# Calculated outward shift of the neighbours and gap between filled and empty levels of point defects in crystals that contain oxygen

The table below lists the outward shift of the neighbours and gap between filled and empty levels of 18 point defects in crystals that contain oxygen, calculated with r2SCAN in the unnamed plane-wave code.

<table>
<tr><th>crystal</th><th>crystal structure</th><th>defect</th><th>mean outward shift of neighbours (Å)</th><th>gap between filled and empty levels (eV)</th></tr>
<tr><td>MgZnO2</td><td>R-3m</td><td>Zn vacancy, cell of 31 atoms</td><td>0.109</td><td>0.000</td></tr>
<tr><td>KBi2SbO6</td><td>R3</td><td>Bi vacancy (site 1 of 2), cell of 39 atoms</td><td>0.332</td><td>0.000</td></tr>
<tr><td>Mg3Zn2O5</td><td>R-3m</td><td>Zn vacancy, cell of 39 atoms</td><td>0.084</td><td>0.000</td></tr>
<tr><td>Li2ZrTeO6</td><td>R3</td><td>Li vacancy (site 1 of 2), cell of 39 atoms</td><td>0.122</td><td>0.000</td></tr>
<tr><td>In2Ge2O7</td><td>Fd-3m</td><td>Ge vacancy, cell of 43 atoms</td><td>0.193</td><td>0.037</td></tr>
<tr><td>MgGaInO4</td><td>R3m</td><td>Mg vacancy, cell of 27 atoms</td><td>0.151</td><td>0.193</td></tr>
<tr><td>Ba2AlSbO6</td><td>P4/mmm</td><td>O vacancy (next to 2 Sb), cell of 29 atoms</td><td>-0.068</td><td>0.472</td></tr>
<tr><td>LiLa2FeO6</td><td>R-3</td><td>Fe vacancy, cell of 39 atoms</td><td>0.032</td><td>0.675</td></tr>
<tr><td>ZnCdSn2O6</td><td>R3</td><td>Sn-on-Zn antisite, cell of 40 atoms</td><td>0.102</td><td>0.752</td></tr>
<tr><td>Zr3GeO8</td><td>Cmmm</td><td>Zr vacancy (site 1 of 2), cell of 23 atoms</td><td>0.210</td><td>0.828</td></tr>
<tr><td>Y2TaNbO8</td><td>C2</td><td>Nb vacancy, cell of 47 atoms</td><td>0.011</td><td>1.418</td></tr>
<tr><td>HfTiO4</td><td>Pmc2_1</td><td>Hf vacancy, cell of 23 atoms</td><td>-0.349</td><td>1.446</td></tr>
<tr><td>Ca2VO3</td><td>C2/m</td><td>O vacancy (next to 3 Ca and 3 V), cell of 47 atoms</td><td>-0.001</td><td>1.462</td></tr>
<tr><td>MgZn3O4</td><td>P3m1</td><td>Zn-on-Mg antisite, cell of 32 atoms</td><td>0.013</td><td>1.596</td></tr>
<tr><td>K2BrClO6</td><td>R3m</td><td>Cl vacancy, cell of 69 atoms</td><td>-0.412</td><td>1.789</td></tr>
<tr><td>GaInO3</td><td>Cm</td><td>Ga-on-In antisite (6-fold site), cell of 30 atoms</td><td>-0.027</td><td>1.925</td></tr>
<tr><td>SiGeO4</td><td>Cmmm</td><td>O vacancy (next to 2 Ge and 1 Si), cell of 47 atoms</td><td>-0.018</td><td>3.573</td></tr>
<tr><td>Si3GeO8</td><td>P2/m</td><td>O vacancy (site 2 of 4), cell of 47 atoms</td><td>-0.029</td><td>3.782</td></tr>
</table>

Where the outward shift of the neighbours is larger, the gap between filled and empty levels is mostly smaller. For the Zr vacancy in Zr3GeO8 (outward shift of the neighbours 0.210 Å, gap between filled and empty levels 0.828 eV) and the Zn vacancy in Mg3Zn2O5 (outward shift of the neighbours 0.084 Å, gap between filled and empty levels 0.000 eV), the tendency fails: the larger outward shift of the neighbours belongs to the Zr vacancy in Zr3GeO8, yet its gap between filled and empty levels is larger.

A further case of this kind is the Zn-on-Mg antisite in MgZn3O4 compared with the O vacancy in Ba2AlSbO6. Although the Zn-on-Mg antisite in MgZn3O4 has the larger outward shift of the neighbours of the two, at 0.013 Å against -0.068 Å, its gap between filled and empty levels is larger, at 1.596 eV against 0.472 eV. For the 4 crystals in the table that contain germanium, the mean gap between filled and empty levels comes to 2.055 eV. The remaining crystals have a mean of 0.838 eV.